Here you find calculated electron affinity, ionisation energy and band gap for 10 films with (010) faces. The method is HSEsol, and the program is VASP 6.6.1. We did not relax the structures with the same method. The relaxation was done before, with PBE.

\begin{tabular}{lrrrrr}
\hline
crystal & crystal structure & film & electron affinity (eV) & ionisation energy (eV) & band gap (eV) \\
\hline
MgHf2O5(010) & Cmcm & 10.3 Å & 3.30 & 8.4 & 5.05 \\
CaV2O6(010) & C2/m & 7.3 Å & 4.01 & 8.4 & 4.41 \\
CsPbI3(010) & Pnma & 9.8 Å & 2.91 & 6.4 & 3.50 \\
SiGeO4(010) & Cmmm & 9.3 Å & 5.38 & 8.9 & 3.47 \\
YScInN3(010) & Imm2 & 9.5 Å & 2.21 & 4.6 & 2.36 \\
ZnHg2Te3(010) & Imm2 & 13.8 Å & 4.41 & 5.5 & 1.13 \\
GeSnSb2Te5(010) & Cm & 6.2 Å & 3.93 & 4.9 & 0.93 \\
Cu2SnS3(010) & Cc & 5.8 Å & 4.81 & 5.7 & 0.87 \\
Sr2Si(010) & Pnma & 10.3 Å & 2.33 & 2.8 & 0.42 \\
BiSb(010) & P2\_1/m & 11.2 Å & 4.35 & 4.7 & 0.38 \\
\hline
\end{tabular}

The ionisation energy is highest for SiGeO4(010) (8.9 eV) and lowest for Sr2Si(010) (2.8 eV). As a rule, a higher ionisation energy comes with a larger band gap. There may be exceptions. Take Cu2SnS3(010) and YScInN3(010). The ionisation energy of Cu2SnS3(010) is higher (5.7 eV vs. 4.6 eV), but its band gap is smaller (0.87 eV vs. 2.36 eV). This goes against the trend. Take the 3 crystals that contain oxygen. On average, their ionisation energy is 8.6 eV. The other crystals average 4.9 eV.